Here you'll find 9 crystals of space group P-3m1. For each, the formation energy, elastic constant C11, volume per atom and Young's modulus were calculated with PET-MAD-S 1.6 in UPET.

| crystal | formation energy (eV/atom) | C11 (GPa) | volume per atom (Å³) | Young's modulus (GPa) |
|---|---|---|---|---|
| Na3ICl2 | −1.915 | 41 | 25.49 | 35.51 |
| Sc2VN3 | −1.880 | 466 | 10.19 | 411.60 |
| KTiS2 | −1.589 | 107 | 20.55 | 91.96 |
| Sc2GaN3 | −1.541 | 433 | 10.63 | 309.21 |
| Zr3HfMo2N6 | −1.183 | 394 | 11.63 | 365.75 |
| BaSrMg4P4 | −1.152 | 106 | 24.16 | 99.70 |
| Nb3CN2 | −1.001 | 355 | 11.15 | 230.23 |
| Al6CuPt2 | −0.703 | 169 | 16.84 | 114.89 |
| Lu2ScTl9 | −0.183 | 72 | 25.33 | 31.24 |

The highest elastic constant C11 in the table belongs to Sc2VN3, at 466 GPa, and the lowest elastic constant C11 belongs to Na3ICl2, at 41 GPa. On the whole, a higher elastic constant C11 goes along with a smaller volume per atom in this table. Zr3HfMo2N6 doesn't follow this tendency: its elastic constant C11 is higher than that of Nb3CN2 (394 GPa against 355 GPa), yet its volume per atom is larger (11.63 Å³ against 11.15 Å³). On average, the elastic constant C11 is 412 GPa for the 4 crystals that contain nitrogen and 99 GPa for the rest.